A table of longitudinal speed of sound, shear modulus and transverse speed of sound for crystals of space group C2/m

Calculated longitudinal speed of sound, shear modulus and transverse speed of sound are given for 12 crystals of space group C2/m, using PET-OMat-S as implemented in UPET.

| crystal | longitudinal speed of sound (km/s) | shear modulus (GPa) | transverse speed of sound (km/s) |
|---|---|---|---|
| Hf3CN2 | 5.9 | 159.13 | 3.458 |
| Hf2W3Si10 | 5.9 | 107.75 | 3.459 |
| FeAuB8 | 7.0 | 104.14 | 3.943 |
| Mn2Fe3 | 5.8 | 75.12 | 3.026 |
| NiCu4 | 5.1 | 58.95 | 2.558 |
| Li2ScGaO4 | 6.6 | 54.74 | 3.669 |
| Nb3V2N5 | 6.8 | 54.53 | 2.730 |
| Pt6SiGe3 | 4.1 | 54.29 | 1.934 |
| Ni3Sn2Sb2 | 4.2 | 39.06 | 2.155 |
| Ni2PbAs2H2O10 | 4.8 | 35.38 | 2.558 |
| ZnCuS2 | 4.4 | 20.67 | 2.098 |
| Au2As3 | 3.1 | 17.80 | 1.415 |

With 159.13 GPa, the shear modulus of Hf3CN2 is the highest in the set. At the other end, Au2As3 has 17.80 GPa. A higher transverse speed of sound mostly goes with a higher shear modulus, though not in every case. This does not hold for FeAuB8 and Hf3CN2: FeAuB8 has the higher transverse speed of sound (3.943 km/s against 3.458 km/s), but its shear modulus is lower (104.14 GPa against 159.13 GPa). The trend is also broken by Li2ScGaO4, whose transverse speed of sound (3.669 km/s) is higher than that of Mn2Fe3 (3.026 km/s) but whose shear modulus (54.74 GPa) is lower than the 75.12 GPa found for Mn2Fe3.